**Computed change in volume per atom and distance to the site's neighbours of selected point defects in crystals that contain rhodium**

This table gives calculated values of the change in volume per atom and distance to the site's neighbours for 12 point defects in crystals that contain rhodium. All calculations were carried out with PBEsol in VASP.

\begin{tabular}{lrrrr}
\hline
crystal & crystal structure & defect & change in volume (\%) & mean distance to neighbours (Å) \\
\hline
PtRhO4 & Cmmm & In-doped, cell of 24 atoms & 2.92 & 2.078 \\
CuRh2S4 & spinel & Ag-doped, cell of 28 atoms & 2.10 & 2.402 \\
YRh2 & cubic Laves & 25\% La & 1.57 & 3.151 \\
RhRu & P-3m1 & 25\% Pt & 1.50 & 2.732 \\
RhO2 & rutile & 6.25\% F & 1.03 & 2.055 \\
Rh & fcc & Ag-doped, cell of 27 atoms & 0.79 & 2.713 \\
RhIrO4 & Pmn2\_1 & 12.5\% N & 0.31 & 1.904 \\
Al4RhIr & P4/mmm & Ru-doped, cell of 24 atoms & -0.01 & 2.583 \\
ScRh3B & Pm-3m & 25\% C & -0.47 & 2.007 \\
Rh3Bi2S2 & C2/m & 12.5\% Sn & -0.65 & 2.813 \\
Co2Rh & P3m1 & 8.33\% Ni & -0.72 & 2.579 \\
TaCo2Rh & P4/mmm & 25\% Ni & -1.64 & 2.563 \\
\hline
\end{tabular}

At the top of the range for change in volume per atom is In-doped PtRhO4, with 2.92 %. At the bottom is TaCo2Rh with 25% Ni, with -1.64 %. In this table there is no clear relation between the change in volume per atom and the distance to the site's neighbours.